### Calculated mean nearest-neighbour distance and density of crystals that contain vanadium

Using GPAW at the r2SCAN level, we obtained the mean nearest-neighbour distance and density of 14 crystals that contain vanadium, as listed below. From the formula alone, the mean atomic mass is fixed, so it is not a computed result.

| crystal | structure | mean nearest-neighbour distance (Å) | mean atomic mass (u) | density (g/cm³) |
|---|---|---|---|---|
| VIr | P4/mmm | 2.6643 | 121.6 | 14.68 |
| Ta3V | Cmmm | 2.7127 | 148.4 | 14.43 |
| TaVN2 | Pmm2 | 2.1428 | 65.0 | 11.05 |
| Hf2VC3 | P2_1/m | 2.1924 | 74.0 | 10.82 |
| TaVP2 | C2 | 2.4303 | 73.5 | 8.31 |
| V7WCN5 | Amm2 | 2.0139 | 44.5 | 7.46 |
| VTl3Se4 | I-43m | 2.6216 | 122.5 | 6.84 |
| V2AsC | P6_3/mmc | 2.1901 | 47.2 | 6.61 |
| TiVSi2 | Pmm2 | 2.5859 | 38.7 | 4.62 |
| MgV2O6 | Fm-3m | 1.9251 | 24.7 | 3.70 |
| Na3VSe4 | I-43m | 2.5581 | 54.5 | 3.66 |
| MgV2ZnF10 | C2 | 1.9265 | 27.3 | 3.63 |
| Cs2SrV4O12 | P4/mmm | 1.8900 | 39.4 | 3.53 |
| YVS4 | I4_1/amd | 2.2477 | 44.7 | 3.08 |

- With few exceptions, the mean atomic mass is higher where the mean nearest-neighbour distance is larger.
- One departure from this trend involves TiVSi2 and TaVN2: although the mean nearest-neighbour distance of TiVSi2 is larger (2.5859 Å versus 2.1428 Å), its mean atomic mass, 38.7 u, is lower than that of TaVN2, 65.0 u.
- At 2.7127 Å, the mean nearest-neighbour distance of Ta3V is the largest in the table. That of Cs2SrV4O12, 1.8900 Å, is the smallest.